Calculated electron affinity, ionisation energy and minimum direct gap of films that contain selenium

The table below gives calculated electron affinity, ionisation energy and minimum direct gap for 9 films that contain selenium, obtained with HSEsol as implemented in VASP. The crystal structures had been relaxed beforehand with LDA, not with the method used for these calculations.

```
crystal	crystal structure	film	electron affinity (eV)	ionisation energy (eV)	minimum direct gap (eV)
CdHgSeS(11-20)	R3m	8.4 Å	4.3	6.2	1.89
TlBiTeSe(11-20)	R3m	4.3 Å	3.4	5.2	1.76
Sc2GeTe3Se(010)	Imm2	5.7 Å	3.9	4.8	1.53
Fe3Se2S4(001)	–	8 Å, Se at the surface	4.0	5.8	2.00
MgSnSeS(11-20)	R3m	7.8 Å	3.2	5.1	1.96
CdSe(10-10)	wurtzite	7.4 Å	4.0	6.2	2.22
Cd2TeSe(11-20)	P3m1	11.0 Å	3.9	6.0	2.10
NaNbSeS(11-20)	P-6m2	8.5 Å	3.6	4.1	0.64
Hg2TeSe(11-20)	P3m1	6.6 Å	4.0	5.8	1.78
```

Crystals with a higher ionisation energy generally also have a larger minimum direct gap, although the pattern is not without exceptions. One counter-example is CdHgSeS(11-20), whose ionisation energy of 6.2 eV is higher than the 5.8 eV of Fe3Se2S4(001). Even so, its minimum direct gap is smaller, at 1.89 eV compared with 2.00 eV. Averaged over the 3 entries that contain cadmium, the ionisation energy is 6.1 eV, compared with 5.1 eV for the rest.